## Density of states near the Fermi level and formation energy of crystals that contain nitrogen

Calculated values of density of states near the Fermi level and formation energy for 11 crystals that contain nitrogen are collected in the table. The calculations used r2SCAN in the unnamed code.

| crystal | structure | DOS within 0.2 eV of the Fermi level (states/eV per atom) | formation energy (eV/atom) |
|---|---|---|---|
| TaNbN2 | Pmm2 | 0.039 | -1.338 |
| NbN | WC type | 0.084 | -1.335 |
| Hf4C3N | Pm-3m | 0.154 | -1.392 |
| TiAlN2 | P4/mmm | 0.249 | -1.526 |
| Ti2TaC2N | P-3m1 | 0.333 | -1.282 |
| HfTi2N3 | I4/mmm | 0.358 | -1.913 |
| ZrMo3N4 | P-3m1 | 0.372 | -0.705 |
| Ti3N | P6_322 | 0.472 | -1.092 |
| HfMo3N4 | P-6m2 | 0.482 | -0.600 |
| TiMo2N | P4/nmm | 0.574 | -0.868 |
| Ti2VMoN2 | Imm2 | 0.655 | -1.041 |

With -0.600 eV/atom, HfMo3N4 has the highest formation energy in the table, while HfTi2N3 has the lowest, -1.913 eV/atom. In most cases, the density of states near the Fermi level is higher where the formation energy is higher.

Compare NbN with HfTi2N3: NbN has the higher formation energy, -1.335 eV/atom against -1.913 eV/atom, and still its density of states near the Fermi level (0.084 states/eV per atom) is lower than that of HfTi2N3 (0.358 states/eV per atom). The same kind of exception occurs for TaNbN2 against TiAlN2. With -1.338 eV/atom, TaNbN2 has the higher formation energy of the two (-1.526 eV/atom for TiAlN2), while its density of states near the Fermi level of 0.039 states/eV per atom is lower than the 0.249 states/eV per atom of TiAlN2. Taking the 4 crystals that contain molybdenum as one group, their mean formation energy is -0.803 eV/atom, against -1.411 eV/atom for the rest.